# Computed net spin moments per atom for a set of crystals of space group P4/nmm

For 11 crystals of space group P4/nmm, the net spin moments per atom were calculated with r2SCAN, using VASP. The table collects the results. The geometries are those obtained by relaxing each crystal with PBEsol. The column of mean atomic masses is derived from the formulas rather than computed.

| crystal | net moment per atom (μB) | mean atomic mass (u) |
|---|---|---|
| CoNiPt4 | 0.73 | 149.7 |
| MnCdSb2 | 0.00 | 102.7 |
| TiMnCo4Pb2 | 0.91 | 94.1 |
| CeMnSbO | 1.05 | 83.2 |
| CeCoSi | 0.42 | 75.7 |
| LaCrAsO | 0.67 | 70.5 |
| SmClO | 1.67 | 67.3 |
| NdClO | 1.00 | 65.2 |
| Mn2GaCo4Si | 1.15 | 55.4 |
| KCrAs | 0.00 | 55.3 |
| NaMnAs | 0.00 | 50.9 |

The mean atomic mass does not follow the net spin moment per atom in any clear way within this set. Averaged over the 3 crystals that contain arsenic, the net spin moment per atom is 0.22 μB. For the remaining crystals it is 0.87 μB.